Crystals that contain sulfur: densities of states near the Fermi level

We calculate the densities of states near the Fermi level of 7 crystals that contain sulfur with optB88-vdW in Quantum ESPRESSO and collect the values in the table below. Before these calculations, PBE+D3(BJ) relaxes the crystal structures. Unlike the other columns, the mean atomic mass follows directly from the formula.

| crystal | structure | mean atomic mass (u) | DOS within 0.2 eV of the Fermi level (states/eV per atom) |
|---|---|---|---|
| TaS2 | P6_3/mmc | 81.69 | 0.76 |
| NbReSe2S2 | P3m1 | 83.53 | 0.78 |
| NbTeS | P6_3mc | 84.19 | 1.12 |
| ReSnSe2S2 | P3m1 | 87.83 | 0.47 |
| SnTeS | P6_3mc | 92.79 | 0.67 |
| TaReSe2S2 | P3m1 | 98.20 | 0.75 |
| ReTeS | P6_3mc | 115.29 | 0.78 |

Of all entries, NbTeS reaches the highest density of states near the Fermi level (1.12 states/eV per atom), while ReSnSe2S2 stays at the lowest (0.47 states/eV per atom). The density of states near the Fermi level and the mean atomic mass show no clear relation in this table.